The calculations covered 11 crystals that contain oxygen. They were done in VASP with PBE. The table records the effective electron mass and formation energy for each.

| crystal | electron mass (mₑ) | formation energy (eV/atom) |
|---|---|---|
| Ni3SO6 (R3) | 3.60 | -0.66 |
| Zn2SnO3 (P6_3mc) | 0.45 | -1.22 |
| Ga2O3 (Pbcn) | 0.19 | -1.76 |
| LuGaAg2O4 (P1) | 0.38 | -1.76 |
| In2SiGeO7 (C2/m) | 0.29 | -1.93 |
| Hf2SiPbO8 (P2) | 0.66 | -2.53 |
| NaHf2BiO6 (P4mm) | 0.97 | -2.65 |
| YTaSi2O8 (I-4m2) | 2.04 | -2.96 |
| YAl3O6 (C2/m) | 0.39 | -3.07 |
| LuYAl2O6 (P4/mmm) | 0.47 | -3.17 |
| ZrHfTi2O8 (Imm2) | 1.29 | -3.24 |

Of all the crystals, Ni3SO6 reached the highest formation energy: -0.66 eV/atom. ZrHfTi2O8 had the lowest formation energy: -3.24 eV/atom. We looked for a link between formation energy and effective electron mass. The table showed none that was clear.

A calculation of this kind says nothing on whether a crystal can be made. Some of these are known only on paper.